## Calculated values for crystals of space group I-42m that contain arsenic: band gap, lattice parameter a and density

Collected below are the band gap, lattice parameter a and density of 14 crystals of space group I-42m that contain arsenic, obtained from r2SCAN calculations carried out with the unnamed plane-wave code. The mean atomic mass is not a calculated result. It follows directly from the chemical formula.

```json
[
  {"crystal": "In4SbAsP2", "band gap (eV)": 0.326, "a (Å)": 6.12, "mean atomic mass (u)": 90, "density (g/cm³)": 5.2},
  {"crystal": "KAg2AsO4", "band gap (eV)": 0.658, "a (Å)": 5.94, "mean atomic mass (u)": 49, "density (g/cm³)": 5.3},
  {"crystal": "In2SbAs", "band gap (eV)": 0.000, "a (Å)": 6.34, "mean atomic mass (u)": 107, "density (g/cm³)": 5.6},
  {"crystal": "BeAl2SiAs4", "band gap (eV)": 1.509, "a (Å)": 5.50, "mean atomic mass (u)": 49, "density (g/cm³)": 3.9},
  {"crystal": "ZnAl2SiAs4", "band gap (eV)": 1.637, "a (Å)": 5.65, "mean atomic mass (u)": 56, "density (g/cm³)": 4.2},
  {"crystal": "KNa2AsO4", "band gap (eV)": 4.398, "a (Å)": 5.73, "mean atomic mass (u)": 28, "density (g/cm³)": 3.1},
  {"crystal": "ZnGa2SiAs4", "band gap (eV)": 1.281, "a (Å)": 5.64, "mean atomic mass (u)": 67, "density (g/cm³)": 5.0},
  {"crystal": "Cu3AsS4", "band gap (eV)": 0.000, "a (Å)": 5.26, "mean atomic mass (u)": 49, "density (g/cm³)": 4.5},
  {"crystal": "Na4ZnHg3As4", "band gap (eV)": 0.000, "a (Å)": 6.20, "mean atomic mass (u)": 88, "density (g/cm³)": 6.4},
  {"crystal": "Ga4SbAsP2", "band gap (eV)": 0.991, "a (Å)": 5.67, "mean atomic mass (u)": 67, "density (g/cm³)": 4.9},
  {"crystal": "Al3InAs4", "band gap (eV)": 1.883, "a (Å)": 5.78, "mean atomic mass (u)": 62, "density (g/cm³)": 4.3},
  {"crystal": "Na4Zn3HgAs4", "band gap (eV)": 0.427, "a (Å)": 5.96, "mean atomic mass (u)": 66, "density (g/cm³)": 5.2},
  {"crystal": "Al4SbAsP2", "band gap (eV)": 1.253, "a (Å)": 5.70, "mean atomic mass (u)": 46, "density (g/cm³)": 3.3},
  {"crystal": "Cu2AgAsSe4", "band gap (eV)": 0.000, "a (Å)": 5.80, "mean atomic mass (u)": 78, "density (g/cm³)": 5.7}
]
```

Crystals with a higher density tend to have a smaller band gap. A comparison of KAg2AsO4 with Cu3AsS4 runs the other way. With 5.3 g/cm³ against 4.5 g/cm³, the density of KAg2AsO4 is higher, while its band gap, 0.658 eV against 0.000 eV, is larger. Replacing one element by the next member below it in the same group, as in Al4SbAsP2 1.253 eV, Ga4SbAsP2 0.991 eV, In4SbAsP2 0.326 eV, lowers the band gap at every step. Not all of these crystals need exist outside of calculation. Results of this kind leave open whether they can be made.